Band gap and mean nearest-neighbour distance in crystals of space group I4_1/a, calculated values

Listed below are 10 crystals of space group I4_1/a with their band gap and mean nearest-neighbour distance, all calculated in VASP 6.6.1 with PBE.

```
crystal,band gap (eV),mean nearest-neighbour distance (Å)
TiV2H4,0.00,1.8207
BaAu2O4,1.43,2.1388
ZrTiO4,3.14,1.9078
BaMoO4,4.01,1.9535
KCoO4,0.46,1.8504
HfV2H4,0.00,1.8307
ZrV2H4,0.00,1.8334
LaNbSe4,0.79,2.5404
AgTcO4,1.84,1.8595
YNbO4,3.85,1.9598
```

The mean nearest-neighbour distance and the band gap mostly rise together across the table. Compared with ZrTiO4, LaNbSe4 has the larger mean nearest-neighbour distance (2.5404 Å against 1.9078 Å) and still the smaller band gap (0.79 eV against 3.14 eV). Likewise, BaAu2O4 does not follow the tendency relative to BaMoO4. Its mean nearest-neighbour distance is larger (2.1388 Å against 1.9535 Å), and its band gap is nevertheless smaller (1.43 eV against 4.01 eV). The mean nearest-neighbour distance hardly separates ZrV2H4 from AgTcO4 (1.8334 Å against 1.8595 Å), while the band gap does (0.00 eV against 1.84 eV).